Mean nearest-neighbour distance, density of states near the Fermi level and band gap computed for crystals that contain lithium

The mean nearest-neighbour distance, density of states near the Fermi level and band gap given below for 12 crystals that contain lithium come from calculations with PBE in Quantum ESPRESSO 7.5. The column of mean atomic masses is derived from the formulas, not from the calculations.

```json
[
  {"crystal": "Li2HgBi", "structure": "F-43m", "mean nearest-neighbour distance (Å)": 3.1123, "DOS within 0.2 eV of the Fermi level (states/eV per atom)": 0.605, "band gap (eV)": 0.00, "mean atomic mass (u)": 106},
  {"crystal": "LiHf2", "structure": "I4/mmm", "mean nearest-neighbour distance (Å)": 3.0367, "DOS within 0.2 eV of the Fermi level (states/eV per atom)": 0.564, "band gap (eV)": 0.00, "mean atomic mass (u)": 121},
  {"crystal": "LiAu2Sb2", "structure": "I4/mmm", "mean nearest-neighbour distance (Å)": 2.9524, "DOS within 0.2 eV of the Fermi level (states/eV per atom)": 0.281, "band gap (eV)": 0.00, "mean atomic mass (u)": 129},
  {"crystal": "Li2AuBi", "structure": "F-43m", "mean nearest-neighbour distance (Å)": 2.9430, "DOS within 0.2 eV of the Fermi level (states/eV per atom)": 0.130, "band gap (eV)": 0.00, "mean atomic mass (u)": 105},
  {"crystal": "Li3AuI4", "structure": "I4/mmm", "mean nearest-neighbour distance (Å)": 2.9343, "DOS within 0.2 eV of the Fermi level (states/eV per atom)": 0.092, "band gap (eV)": 0.00, "mean atomic mass (u)": 91},
  {"crystal": "Li3In2", "structure": "R-3m", "mean nearest-neighbour distance (Å)": 2.8535, "DOS within 0.2 eV of the Fermi level (states/eV per atom)": 0.217, "band gap (eV)": 0.00, "mean atomic mass (u)": 50},
  {"crystal": "LiIn2Rh", "structure": "Heusler", "mean nearest-neighbour distance (Å)": 2.8224, "DOS within 0.2 eV of the Fermi level (states/eV per atom)": 0.386, "band gap (eV)": 0.00, "mean atomic mass (u)": 85},
  {"crystal": "LiAl2Pd", "structure": "Heusler", "mean nearest-neighbour distance (Å)": 2.6437, "DOS within 0.2 eV of the Fermi level (states/eV per atom)": 0.225, "band gap (eV)": 0.00, "mean atomic mass (u)": 42},
  {"crystal": "LiZnPd2", "structure": "Heusler", "mean nearest-neighbour distance (Å)": 2.6171, "DOS within 0.2 eV of the Fermi level (states/eV per atom)": 0.178, "band gap (eV)": 0.00, "mean atomic mass (u)": 71},
  {"crystal": "LiAuSi2B2", "structure": "P-3m1", "mean nearest-neighbour distance (Å)": 2.2408, "DOS within 0.2 eV of the Fermi level (states/eV per atom)": 0.157, "band gap (eV)": 0.00, "mean atomic mass (u)": 47},
  {"crystal": "LiMoN2", "structure": "R3m", "mean nearest-neighbour distance (Å)": 2.0921, "DOS within 0.2 eV of the Fermi level (states/eV per atom)": 0.635, "band gap (eV)": 0.00, "mean atomic mass (u)": 33},
  {"crystal": "Li2F", "structure": "CdI2 type", "mean nearest-neighbour distance (Å)": 2.0423, "DOS within 0.2 eV of the Fermi level (states/eV per atom)": 0.136, "band gap (eV)": 0.00, "mean atomic mass (u)": 11}
]
```

Across the table, the mean nearest-neighbour distance ranges from 2.0423 Å for Li2F to 3.1123 Å for Li2HgBi. As a rule, though not in every case, the crystals with a larger mean nearest-neighbour distance are also those with a higher mean atomic mass. Li2HgBi and LiAu2Sb2 run against this tendency. Although the mean nearest-neighbour distance of Li2HgBi is larger, 3.1123 Å as against 2.9524 Å, its mean atomic mass (106 u) is lower than that of LiAu2Sb2 (129 u).